### Computed density, formation energy and volume per atom for a set of crystals of space group Cmce that contain oxygen

Each of the 6 crystals of space group Cmce that contain oxygen in the table has its density, formation energy and volume per atom from a calculation with SevenNet-0, run in SevenNet.

```
crystal  density (g/cm³)  formation energy (eV/atom)  volume per atom (Å³)
InCu3O2             6.28                     -0.5102                 14.87
Mg2RuO4             4.42                     -1.7100                 11.47
Ca2RuO4             4.54                     -2.1379                 12.82
YTeO                6.08                     -2.3813                 21.16
LaTeO               6.53                     -2.4890                 23.95
MgHfO3              6.74                     -3.1674                 12.35
```

Of all entries, InCu3O2 shows the highest formation energy and MgHfO3 the lowest formation energy. In general, the density is lower where the formation energy is higher, though not in every case. InCu3O2 and Ca2RuO4 go against the tendency. With -0.5102 eV/atom against -2.1379 eV/atom, the formation energy of InCu3O2 is higher, while its density, 6.28 g/cm³, is higher than that of Ca2RuO4, 4.54 g/cm³.